The table below lists the density of states near the Fermi level and distance to the site's neighbours of 8 point defects in crystals that contain oxygen, all calculated with r2SCAN in the unnamed code.

\begin{tabular}{lrrrr}
\hline
crystal & crystal structure & defect & DOS within 0.4 eV of the Fermi level (states/eV per atom) & mean distance to neighbours (Å) \\
\hline
Sr2TiFeO6 & Fm-3m & Ba-doped, cell of 40 atoms & 0.16 & 2.785 \\
MgCu2O3 & Pmmn & 16.7\% F & 0.44 & 2.252 \\
SrCuO2 & P4/mmm & Ag-doped, cell of 32 atoms & 0.18 & 2.099 \\
HfWO4 & P-1 & 25\% Nb & 0.44 & 2.097 \\
LaCu7O12 & Im-3 & Zn-doped, cell of 40 atoms & 0.35 & 2.037 \\
RuO2 & Pa-3 & Sb-doped, cell of 24 atoms & 0.55 & 2.011 \\
Li2NbOsO6 & R-3 & Ta-doped, cell of 40 atoms & 0.09 & 1.976 \\
Sr2RuSnO6 & I4/m & Al-doped, cell of 40 atoms & 0.21 & 1.960 \\
\hline
\end{tabular}

The distance to the site's neighbours ranges from 1.960 Å for Al-doped Sr2RuSnO6 up to 2.785 Å for Ba-doped Sr2TiFeO6. In this table the density of states near the Fermi level and the distance to the site's neighbours show no clear relation to each other.